Using GPAW 26.7.0 at the PBEsol level, we obtain the band gap, lattice parameter a and density for 11 crystals of space group P312 that contain oxygen. The table below summarizes them.

```
crystal	band gap (eV)	a (Å)	density (g/cm³)
CaTiMoO6	2.66	5.097	4.145
CaSbAsO6	3.14	5.068	4.918
Ti3O	0.00	5.101	5.002
SrMnTeO6	1.17	5.079	5.049
SrBiAsO6	1.78	5.256	6.052
SrReTeO6	0.00	5.401	6.277
Pb2SbAs3O12	1.94	5.029	6.636
PbSbAsO6	1.96	5.129	6.737
Pb2Sb3AsO12	1.90	5.222	6.829
InAg5AsO6	0.00	5.563	7.992
InAg5BiO6	0.00	5.845	8.425
```

The table shows a general tendency for the band gap to drop as the lattice parameter a grows. Compare SrBiAsO6 with Ti3O. The lattice parameter a of SrBiAsO6 is larger (5.256 Å against 5.101 Å), while its band gap is larger (1.78 eV against 0.00 eV). If we separate the 4 crystals that contain antimony from the rest, their mean band gap is 2.23 eV, against 0.80 eV for the remainder. A near match in lattice parameter a between Ti3O (5.101 Å) and PbSbAsO6 (5.129 Å) does not carry over to the band gap, which is 0.00 eV for the one and 1.96 eV for the other.